For 12 films that contain iodine, the ionisation energy, mean nearest-neighbour distance and minimum direct gap were calculated with PBEsol, using Quantum ESPRESSO 7.5. The results are collected in the table that follows.

```
crystal          crystal structure                     film  ionisation energy (eV)  mean nearest-neighbour distance (Å)  minimum direct gap (eV)
AgIO4(100)                   I-42m                    7.8 Å                   6.657                                 1.89                     0.29
CaHgI2F2(11-20)               R-3m                    7.8 Å                   6.269                                 2.40                     2.39
TlI(001)                         –   8 Å, Tl at the surface                   5.852                                 3.13                     2.99
RbI(001)                         –   8 Å, Rb at the surface                   5.628                                 3.56                     3.81
PtI2(010)                   P2_1/c                   12.8 Å                   5.526                                 2.58                     0.55
CsI(001)                         –   8 Å, Cs at the surface                   5.484                                 3.75                     4.00
BaSrI2F2(11-20)               R-3m                    6.4 Å                   5.482                                 2.82                     3.28
BaIF(100)                   P4/nmm                    9.2 Å                   5.226                                 2.87                     3.74
Cu2HgI4(101)                 I-42m                   10.8 Å                   5.200                                 2.55                     1.02
Cs2KI3(001)                      –  10 Å, Cs at the surface                   4.837                                 3.50                     3.78
Cs2IF(100)                  P4/mbm                    4.4 Å                   3.620                                 3.00                     2.62
Sr2IN(11-20)                  R-3m                    7.9 Å                   2.900                                 2.64                     1.03
```

There is a general tendency for the mean nearest-neighbour distance to be larger where the minimum direct gap is larger. The tendency does not hold everywhere. For CaHgI2F2(11-20), the minimum direct gap is 2.39 eV, above the 0.55 eV of PtI2(010), but the mean nearest-neighbour distance of CaHgI2F2(11-20), 2.40 Å, is smaller than that of PtI2(010), 2.58 Å. One more counterexample is found in BaSrI2F2(11-20) and Cs2IF(100). Even though BaSrI2F2(11-20) has the larger minimum direct gap of the two (3.28 eV versus 2.62 eV), the mean nearest-neighbour distance of BaSrI2F2(11-20) is smaller, at 2.82 Å compared with 3.00 Å.